The values in the following table, the surface energy, work function and mean nearest-neighbour distance of 7 films with (110) faces, were obtained from PBEsol calculations in Quantum ESPRESSO.

| crystal | crystal structure | film | surface energy (J/m²) | work function (eV) | mean nearest-neighbour distance (Å) |
|---|---|---|---|---|---|
| Ta(110) | bcc | 7.0 Å | 2.6 | 4.889 | 2.7828 |
| W(110) | bcc | 8.9 Å | 3.6 | 4.895 | 2.6733 |
| SnP(110) | I4mm | 8.1 Å | 0.6 | 4.411 | 2.6239 |
| NiCu5(110) | P4/mmm | 7.1 Å | 2.0 | 4.768 | 2.4543 |
| CoNi(110) | P4/mmm | 6.9 Å | 2.8 | 4.847 | 2.3708 |
| NbN(110) | I4_1md | 4.1 Å | 3.0 | 2.932 | 2.0748 |
| TiC(110) | zinc blende | 5.0 Å | 2.1 | 3.531 | 1.9715 |

The mean nearest-neighbour distance and the work function largely go together: a larger mean nearest-neighbour distance usually comes with a larger work function. One exception is SnP(110), which has a larger mean nearest-neighbour distance than CoNi(110) (2.6239 Å against 2.3708 Å) but a smaller work function (4.411 eV against 4.847 eV). The mean nearest-neighbour distance ranges from 1.9715 Å for TiC(110) up to 2.7828 Å for Ta(110).